**Crystals that contain silver: density of states near the Fermi level and density**

Listed here are 8 crystals that contain silver with their density of states near the Fermi level and density. The values come from calculations with rVV10, run in the unnamed plane-wave code.

| crystal | structure | DOS within 0.2 eV of the Fermi level (states/eV per atom) | density (g/cm³) |
|---|---|---|---|
| NiCuAgSn | Pmmm | 0.5 | 9.2 |
| CuAgPdSn | Pmmm | 0.4 | 9.6 |
| InAgTcCl6 | R3 | 0.8 | 4.1 |
| CuAgAuSn | Pmmm | 0.3 | 11.0 |
| LiAgTcCl6 | R3 | 1.2 | 3.5 |
| CoCuAgSn | Pmmm | 0.7 | 9.3 |
| AgAuTcCl6 | R3 | 1.0 | 5.0 |
| Al2CoAg | P4/mmm | 0.3 | 6.4 |

The density and the density of states near the Fermi level mostly move in opposite directions in this table. Against the trend, CoCuAgSn combines a higher density than Al2CoAg (9.3 g/cm³ versus 6.4 g/cm³) with a higher density of states near the Fermi level (0.7 states/eV per atom versus 0.3 states/eV per atom). The density ranges from 3.5 g/cm³ for LiAgTcCl6 to 11.0 g/cm³ for CuAgAuSn.